Listed below are 14 point defects in crystals that contain titanium together with their maximum shift of a host atom and defect formation energy. These values were obtained from MACE-MPA-0 calculations in MACE 0.3.16.

```
crystal      crystal structure                                                                defect  max. shift of a host atom (Å)  defect formation energy (eV)
ZrHfTiN3                  I4mm                                   Hf-on-Ti antisite, cell of 30 atoms                           0.09                          −0.3
TiO2                  I4_1/amd  O vacancy, +2.4% biaxial strain in the (001) plane, cell of 23 atoms                           0.17                           1.0
HfTiC2                    R-3m                                          Hf vacancy, cell of 27 atoms                           0.10                           7.5
TiGeO4                 P-42_1m                                      O interstitial, cell of 25 atoms                           0.49                           2.1
TiAl2Co3                  Pmma                     Co-on-Al antisite (site 2 of 2), cell of 24 atoms                           0.06                           1.7
HfTiSi4                   Amm2                                          Hf vacancy, cell of 29 atoms                           0.20                           3.5
ZrTiC2                  P4/mmm                   C vacancy (next to 2 Ti and 4 Zr), cell of 31 atoms                           0.15                           0.6
TiCo2Sn                Heusler                                   Sn-on-Ti antisite, cell of 32 atoms                           0.05                           2.3
TiTaSi4                   Amm2                     Ta-on-Si antisite (site 3 of 4), cell of 30 atoms                           0.18                           1.8
TiNbAl2Ru4                R-3m                                   Nb-on-Ti antisite, cell of 32 atoms                           0.03                           0.6
TiSi4C5                   P3m1                             C vacancy (site 3 of 5), cell of 39 atoms                           0.11                           1.0
TiCoPd3Si10                R3m                    Pd-on-Si antisite (site 9 of 10), cell of 45 atoms                           0.52                          −1.5
TiNb2Al9                  C2/m                            Al vacancy (site 2 of 5), cell of 35 atoms                           0.16                           2.1
HfTiO4                    P2_1                                          Hf vacancy, cell of 23 atoms                           0.79                          14.9
```

Of the crystals in the table, the Hf vacancy in HfTiO4 has the largest maximum shift of a host atom, at 0.79 Å, and the Nb-on-Ti antisite in TiNbAl2Ru4 has the smallest, at 0.03 Å. Comparing defect formation energy with maximum shift of a host atom across the table does not reveal a consistent trend.

All defects considered are neutral. Their energies are given for atoms exchanged with the pure elements.